The table lists the densities of states near the Fermi level of 8 crystals that contain tungsten, calculated with r2SCAN in Quantum ESPRESSO 7.5. The structures used here were first relaxed with rev-vdW-DF2. Mean atomic mass: from the formula, not computed.

```
crystal   structure  mean atomic mass (u)  DOS within 0.2 eV of the Fermi level (states/eV per atom)
WPI           P-6m2                 113.9                                                      0.746
ReWS4         P-6m2                  83.0                                                      0.360
W2O5           Cmmm                  64.0                                                      0.260
TiWP2Cl2      P-6m2                  60.8                                                      0.701
NbWS4         P-6m2                  67.5                                                      0.421
CrWP2Cl2      P-6m2                  61.4                                                      0.800
WMoP2Cl2      P-6m2                  68.8                                                      0.665
RuWP2Cl2      P-6m2                  69.6                                                      0.441
```

Range of the density of states near the Fermi level: from 0.260 states/eV per atom for W2O5 to 0.800 states/eV per atom for CrWP2Cl2. Across these crystals, the density of states near the Fermi level does not follow the mean atomic mass in any clear way. For WMoP2Cl2 and RuWP2Cl2 the mean atomic mass agrees closely (68.8 u, 69.6 u), while the density of states near the Fermi level differs clearly (0.665 states/eV per atom, 0.441 states/eV per atom).